### The density, mean nearest-neighbour distance and band gap of crystals of three elements from calculation

This table holds calculated density, mean nearest-neighbour distance and band gap for 13 crystals of three elements. The calculations used LAK and were run in VASP.

| crystal | structure | density (g/cm³) | mean nearest-neighbour distance (Å) | band gap (eV) |
|---|---|---|---|---|
| SnPb4Se5 | I4/mmm | 7.2 | 3.1122 | 0.72 |
| Li4GeO4 | Cmcm | 3.1 | 1.8607 | 4.98 |
| In3Pd8Sn | P-6m2 | 10.1 | 2.7504 | 0.00 |
| Ta2CN | P-62m | 13.3 | 2.1145 | 0.00 |
| Na2PtO6 | R-3 | 5.5 | 1.7224 | 1.53 |
| AlIn4Sb5 | R3m | 5.0 | 2.8375 | 0.17 |
| Zn3SbN | Pm-3m | 6.9 | 2.3291 | 0.00 |
| TiBiO3 | cubic perovskite | 8.0 | 2.1592 | 0.00 |
| ZrWN2 | P-6 | 10.4 | 2.1176 | 0.00 |
| AlIn6As7 | R3m | 5.1 | 2.6390 | 0.47 |
| Ti4WC5 | R-3m | 7.0 | 2.1747 | 0.00 |
| TiVN2 | Pmm2 | 5.6 | 2.1049 | 0.00 |
| Ta6NbC7 | R-3m | 13.2 | 2.2431 | 0.00 |

The largest mean nearest-neighbour distance in the table belongs to SnPb4Se5 (3.1122 Å), the smallest to Na2PtO6 (1.7224 Å). In this table, the density and the mean nearest-neighbour distance show no clear relation.